### Lattice parameter a and formation energy for a set of crystals of space group F-43m that contain oxygen

The lattice parameter a and formation energy of 12 crystals of space group F-43m that contain oxygen are listed below. They were computed with Quantum ESPRESSO 7.5, using PBEsol.

```
crystal     a (Å)  formation energy (eV/atom)
BaSeO4      7.549                     -1.5515
LiHfTiBiO6  7.892                     -2.4543
SrCaZrVO6   7.900                     -3.0451
CaTiSnPbO6  7.934                     -2.2738
BaMgHfTiO6  8.001                     -2.9812
BaSrHfTiO6  8.066                     -3.3494
KCaNbPbO6   8.183                     -2.0747
Li6PClO5    8.212                     -2.2471
MgAl4HgO8   8.310                     -2.6238
Zn4SiSnO8   8.418                     -1.7137
CaSO4       8.463                     -2.1946
NaLiTi4O8   8.497                     -2.8902
```

The formation energy is highest for BaSeO4, with -1.5515 eV/atom. It is lowest for BaSrHfTiO6, with -3.3494 eV/atom. For these crystals, the formation energy and the lattice parameter a appear unrelated. If only the 3 crystals that contain hafnium are counted, the mean formation energy is -2.9283 eV/atom. The other crystals give a mean of -2.2905 eV/atom.